Crystals of space group I4/mmm that contain oxygen: volume per atom, effective electron mass, minimum direct gap and effective hole mass

For 18 crystals of space group I4/mmm that contain oxygen, we calculated the volume per atom, effective electron mass, minimum direct gap and effective hole mass with PBEsol in VASP, and the results are listed in the table.

| crystal | volume per atom (Å³) | electron mass (mₑ) | minimum direct gap (eV) | hole mass (mₑ) |
|---|---|---|---|---|
| Ba4ZrHfTi2O12 | 13.572 | 0.59 | 2.4 | 1.199 |
| La2ZnO4 | 13.574 | 0.56 | 2.5 | 0.673 |
| Ba2Ca3As2O2 | 24.099 | 0.55 | 1.1 | 0.835 |
| Ba5Se4O | 33.114 | 0.46 | 1.3 | 0.465 |
| Ca5Se4O | 23.348 | 0.44 | 1.7 | 0.420 |
| Ca5S4O | 20.869 | 0.43 | 2.1 | 0.524 |
| Ca2GeO4 | 11.647 | 0.43 | 3.7 | 1.219 |
| K2SrNb2O7 | 14.241 | 0.42 | 1.9 | 1.883 |
| SrLi2Ta2O7 | 11.795 | 0.41 | 2.5 | 1.520 |
| K2SrSb2O7 | 14.284 | 0.35 | 0.9 | 2.084 |
| Sn2Pb3O7 | 14.425 | 0.34 | 2.4 | 0.938 |
| Sr3Ga2O6 | 13.527 | 0.34 | 2.0 | 1.074 |
| Ca3SeO2 | 18.179 | 0.34 | 2.2 | 0.388 |
| Ba3In2O5F2 | 16.471 | 0.33 | 2.7 | 0.787 |
| Mg2ZnO3 | 9.482 | 0.29 | 3.3 | 0.832 |
| Mg3Sn2O5 | 13.850 | 0.27 | 1.1 | 0.851 |
| Sr4As2O | 26.860 | 0.24 | 1.1 | 0.344 |
| Ba4Sb2O | 35.655 | 0.16 | 0.5 | 0.207 |

Here volume per atom and effective hole mass tend to go in opposite directions: where the volume per atom is larger, the effective hole mass is mostly smaller. K2SrSb2O7 and Mg2ZnO3 run against this: K2SrSb2O7 has the larger volume per atom (14.284 Å³ against 9.482 Å³), yet its effective hole mass is larger (2.084 mₑ against 0.832 mₑ). The mean volume per atom is 24.582 Å³ for the 5 crystals that contain barium and 15.852 Å³ for all the others. K2SrNb2O7 and Sn2Pb3O7 have nearly the same volume per atom, 14.241 Å³ and 14.425 Å³, but clearly different effective hole masses: 1.883 mₑ and 0.938 mₑ.